# Elastic constant C44 and Debye temperature calculated for crystals that contain tungsten

Using the unnamed code, we computed the elastic constant C44 and Debye temperature of 15 crystals that contain tungsten at the PBEsol level. The results are listed in the table.

| crystal | C44 (GPa) | elastic Debye temperature (K) |
|---|---|---|
| Ta2VWC2 (P3m1) | 116.9 | 457 |
| TaW2N3 (P-62m) | 150.9 | 543 |
| Al5CuRuW (P4/mmm) | 110.0 | 514 |
| TaW2 (I4/mmm) | 122.0 | 345 |
| Cu4W (I4/m) | 70.7 | 263 |
| Ta3WMo2 (P4/mmm) | 67.2 | 304 |
| Nb4WMo5 (P4/mmm) | 82.6 | 410 |
| Al10WMo (P312) | 110.2 | 598 |
| WMo3N4 (P-3m1) | 233.3 | 703 |
| Ta4WMo5 (P4/mmm) | 84.6 | 358 |
| Co4W (I4/m) | 181.3 | 471 |
| Ta3WN4 (P-6m2) | 201.3 | 578 |
| RuWSi (half-Heusler) | 107.8 | 373 |
| Ni8W (I4/mmm) | 148.7 | 459 |
| AlWMoC (P3m1) | 175.0 | 484 |

The elastic constant C44 and the Debye temperature are positively correlated: where the elastic constant C44 is higher, the Debye temperature is usually higher too. For Co4W and Al10WMo the trend is reversed: Co4W has the higher elastic constant C44 of the two (181.3 GPa against 110.2 GPa), while its Debye temperature is lower (471 K against 598 K). Of all entries, the elastic constant C44 is highest for WMo3N4, at 233.3 GPa, and lowest for Ta3WMo2, at 67.2 GPa.